## Crystals of space group R3m that contain silver compared by elastic constant C44, Poisson's ratio and elastic constant C11

We calculated the elastic constant C44, Poisson's ratio and elastic constant C11 for 8 crystals of space group R3m that contain silver with SevenNet-l3i5 in SevenNet 0.13.0, and the results are listed below. Unlike the other columns, the mean atomic mass is not calculated from the crystal structure but from the formula alone.

| crystal | C44 (GPa) | Poisson's ratio | C11 (GPa) | mean atomic mass (u) |
|---|---|---|---|---|
| CoCu2Ag | 31.50 | 0.3621 | 218 | 73 |
| InAg3Au | 7.74 | 0.4522 | 86 | 127 |
| Al2Cu2Ag | 33.16 | 0.3669 | 153 | 58 |
| AlNiAg | 34.84 | 0.3972 | 140 | 65 |
| AlAgAu | 21.48 | 0.4175 | 108 | 111 |
| Cu2AgPt | 32.04 | 0.3775 | 292 | 108 |
| AlCoAg | 39.85 | 0.3662 | 168 | 65 |
| InNiAg2Au | 23.14 | 0.4226 | 112 | 117 |

As a general tendency, the Poisson's ratio is lower where the elastic constant C11 is higher. The trend is not followed by Cu2AgPt and AlCoAg. The elastic constant C11 of Cu2AgPt is higher (292 GPa, against 168 GPa for AlCoAg), while the Poisson's ratio of Cu2AgPt, at 0.3775, is higher than the 0.3662 of AlCoAg. The highest Poisson's ratio belongs to InAg3Au (0.4522), and the lowest to CoCu2Ag (0.3621).